Calculations with PBE in GPAW give the electron affinity, minimum direct gap and ionisation energy of the 15 films that contain boron listed here. All structures used here had previously been relaxed with PBEsol.

```
crystal             crystal structure                     film  electron affinity (eV)  minimum direct gap (eV)  ionisation energy (eV)
AlB3As2P2(010)                     Cm                    6.8 Å                     4.8                      0.7                     5.2
BAs(110)                  zinc blende                   10.1 Å                     4.8                      1.6                     5.1
B2PN(11-20)                       R3m                    7.2 Å                     4.6                      0.8                     4.8
B3AsP2(110)                         –  10 Å, As at the surface                     4.5                      1.8                     5.0
GaBSb2(11-20)                    P3m1                    7.9 Å                     4.2                      0.7                     4.6
AlB3PN3(010)                       Cm                    7.0 Å                     4.1                      0.9                     5.0
In2BAs3(11-20)                   P3m1                    8.0 Å                     4.1                      0.9                     4.8
B2SbAs(11-20)                     R3m                    3.5 Å                     4.1                      1.4                     5.1
B3PN2(11-20)                     P3m1                    5.5 Å                     4.0                      1.1                     5.1
Ga2BN3(10-10)                       –    8 Å, B at the surface                     3.8                      2.1                     6.0
LiGeBO4(100)                      I-4                   11.3 Å                     3.6                      3.6                     7.2
BAsO4(100)                        I-4                    4.5 Å                     3.6                      2.9                     6.4
AlGaB2N4(010)                      Cm                    7.1 Å                     3.1                      2.1                     5.2
Al3Ga2B5N10(11-20)                  –   7 Å, Ga at the surface                     3.1                      2.1                     5.1
LiBeBO3(010)                      P-1                   11.9 Å                     1.1                      4.8                     5.7
```

Crystals with a larger electron affinity tend to have a smaller minimum direct gap. The trend does not hold everywhere. Compared with GaBSb2(11-20), BAs(110) has a larger electron affinity (4.8 eV against 4.2 eV), but its minimum direct gap is larger (1.6 eV against 0.7 eV). On average, the electron affinity is 2.8 eV for the 3 crystals that contain oxygen and 4.1 eV for the rest.